# Change in volume per atom and distance to the site's neighbours, point defects in crystals that contain silicon

The table lists change in volume per atom and distance to the site's neighbours for 16 point defects in crystals that contain silicon, calculated with PET-MAD-S 1.6 in UPET.

```
crystal,crystal structure,defect,change in volume (%),mean distance to neighbours (Å)
ZrCuSiAs,P4/nmm,"Nb-doped, cell of 32 atoms",-1.087,2.74
SiGe,wurtzite,5.56% Ga,0.365,2.42
Pt3IrSi4,Pm,6.25% Ga,0.449,2.64
Cr3Si,Pm-3n,25% Ga,1.206,2.54
TiSi2,Cmcm,"W-doped, cell of 30 atoms",-0.390,2.66
Mg14SiSb,P-6m2,2.38% Li,-0.387,3.14
SrSi2,I4_1/amd,"Ca-doped, cell of 30 atoms",-1.081,3.26
BaSi2,CdI2 type,"Ta-doped, cell of 27 atoms",-1.464,2.73
HfTi3Si8,Amm2,6.25% In,2.558,2.87
Si4Ge3C,P-43m,"Al-doped, cell of 32 atoms",0.544,2.06
Si2Ge5Sn,P3m1,"As-doped, cell of 32 atoms",-1.093,2.50
SiO2,P4_12_12,"C-doped, cell of 48 atoms",-6.002,1.39
NiSi,P2_13,"In-doped, cell of 32 atoms",2.830,2.60
Y5Si3,P6_3/mcm,"Pb-doped, cell of 32 atoms",1.520,3.30
Si5Sn2,R3m,"Sb-doped, cell of 42 atoms",0.019,2.59
CoSi2,I4/mmm,"Al-doped, −1.2% biaxial strain in the (001) plane, cell of 24 atoms",0.810,2.35
```

Of all entries, Pb-doped Y5Si3 has the largest distance to the site's neighbours, 3.30 Å, and C-doped SiO2 the smallest distance to the site's neighbours, 1.39 Å. Between change in volume per atom and distance to the site's neighbours the table shows no evident link.